What you see in the table are the formation energy and maximum zone-centre phonon frequency without LO shift of 14 crystals of space group Pmc2_1, calculated with PET-OMAD-S using UPET 0.3.1.

| crystal | formation energy (eV/atom) | max. phonon at Γ, no LO shift (cm⁻¹) |
|---|---|---|
| Nb2SiC | -0.26 | 580 |
| ZrVSi2 | -0.65 | 465 |
| PtIrSi2 | -0.77 | 438 |
| CuAgAs2S2 | -0.11 | 365 |
| Hf2SiC | -0.48 | 460 |
| WSiGe | -0.22 | 435 |
| VPt2Si3 | -0.68 | 420 |
| ZrNbSi2 | -0.85 | 419 |
| SiGeSn2N4 | -0.31 | 894 |
| IrRuGe2 | -0.31 | 280 |
| HfNbSi2 | -0.78 | 419 |
| ZrTaSi2 | -0.77 | 430 |
| PdRuGe2 | -0.42 | 278 |
| ZnCuS2 | -0.46 | 330 |

The maximum zone-centre phonon frequency without LO shift and the formation energy seem unrelated for these crystals, at least in any way the table makes clear.